Results for crystals that contain manganese: maximum atomic spin moments

The table below lists the maximum atomic spin moments of 19 crystals that contain manganese, calculated with r2SCAN in VASP. Before these calculations, the structures had been relaxed with another method, PBEsol. The column with the mean atomic mass was not calculated in the simulations but taken from the formula of each crystal.

| crystal | mean atomic mass (u) | max. spin moment of an atom (μB) |
|---|---|---|
| TiMnCo4Si2 (P4/nmm) | 49.3 | 3.3 |
| MnHgTe2 (Cm) | 127.7 | 4.3 |
| MnCoSb4 (P2/m) | 100.2 | 2.7 |
| MnIn2AgSe4 (I-42m) | 88.5 | 4.2 |
| NdMn2Si2 (I4/mmm) | 62.1 | 2.7 |
| MnCdTe2 (P3m1) | 105.6 | 4.4 |
| MnFe4Co3 (Pm) | 56.9 | 3.1 |
| Mn2Ni3Pt3 (Pmmm) | 108.9 | 3.8 |
| MnNi6Pt (P4/mmm) | 75.3 | 3.7 |
| BaMnSbF (P4/nmm) | 83.3 | 4.0 |
| MnFe2Co3Ni2 (Pmmm) | 57.6 | 3.5 |
| MnPd9Pt2 (P-3m1) | 116.9 | 4.2 |
| Mn2GaB (Pmn2_1) | 47.6 | 2.7 |
| MnAlCuSn (P4mm) | 66.0 | 3.1 |
| MnAlCd2 (Heusler) | 76.7 | 3.9 |
| Li2MnF6 (P-31m) | 20.3 | 2.8 |
| MnRh2Si (I4/mmm) | 72.2 | 3.8 |
| GdMn2AlAs (I4mm) | 73.8 | 6.8 |
| Li2MnF6 (P-3m1) | 20.3 | 2.8 |

In most cases, the crystals whose maximum atomic spin moment is larger are also those whose mean atomic mass is higher. Not every pair fits. Take MnFe2Co3Ni2 (maximum atomic spin moment 3.5 μB, mean atomic mass 57.6 u) and MnCoSb4 (maximum atomic spin moment 2.7 μB, mean atomic mass 100.2 u): MnFe2Co3Ni2 has the larger maximum atomic spin moment, yet its mean atomic mass is lower.